Below are 10 crystals that contain magnesium with their mean nearest-neighbour distance, formation energy, density and band gap. All values were calculated in VASP at the r2SCAN level.

| crystal | structure | mean nearest-neighbour distance (Å) | formation energy (eV/atom) | density (g/cm³) | band gap (eV) |
|---|---|---|---|---|---|
| Na5Mg | P-62m | 3.5357 | 0.07 | 1.15 | 0.000 |
| LaMg2 | cubic Laves | 3.2841 | -0.16 | 3.68 | 0.000 |
| MgCd5 | P-62m | 2.9938 | -0.03 | 7.58 | 0.000 |
| Mg4TlAg3 | Im-3m | 2.9189 | -0.15 | 6.78 | 0.000 |
| MgGeAs2 | R-3m | 2.6775 | -0.11 | 5.15 | 0.000 |
| Mg3As2P4 | P-43m | 2.5204 | -0.16 | 2.86 | 0.000 |
| MgAl4CdS8 | F-43m | 2.4291 | -1.27 | 3.11 | 2.981 |
| MgHfTiPbO6 | F-43m | 2.1245 | -2.76 | 7.30 | 2.497 |
| MgCdSnO3 | Pmm2 | 2.0160 | -1.66 | 4.86 | 0.800 |
| MgZn3O4 | Cmc2_1 | 1.9674 | -1.98 | 4.98 | 1.834 |

The largest mean nearest-neighbour distance in the table is that of Na5Mg (3.5357 Å), the smallest that of MgZn3O4 (1.9674 Å). The mean nearest-neighbour distance broadly follows the formation energy: a higher formation energy usually comes with a larger mean nearest-neighbour distance. The trend fails for MgGeAs2 and LaMg2. Although the formation energy of MgGeAs2 is higher (-0.11 eV/atom, against -0.16 eV/atom), its mean nearest-neighbour distance is smaller, at 2.6775 Å against 3.2841 Å.